# Crystals of four elements: electronic permittivity and volume per atom

In this experiment 9 crystals of four elements were calculated with r2SCAN in the unnamed plane-wave code, and their electronic permittivity and volume per atom are set out below.

```
crystal	structure	electronic relative permittivity	volume per atom (Å³)
TaNbGa2O8	Cm	4.08	12.434
Ba2ScTaO6	Fm-3m	4.55	13.969
Al2GaB3N6	P3m1	4.75	8.329
Ti3GeN4O2	P1	5.08	15.843
Mg2GaAuS4	I-42m	5.47	21.866
LiGa2AgSe4	I-4	6.34	24.119
Al2Ga4P3N3	C222	7.82	15.099
Mg2SiGeP4	I-4	8.07	21.448
Al2In2AsP3	Pmm2	8.69	23.564
```

Sorting the table by volume per atom shows the electronic permittivity increasing for the most part. The tendency fails for Mg2GaAuS4 relative to Al2Ga4P3N3: the volume per atom is larger for Mg2GaAuS4 (21.866 Å³, as against 15.099 Å³), whereas the electronic permittivity is lower (5.47, as against 7.82). Similar values of volume per atom need not imply similar values of electronic permittivity: Mg2GaAuS4 and Mg2SiGeP4 have 21.866 Å³ and 21.448 Å³, but 5.47 and 8.07.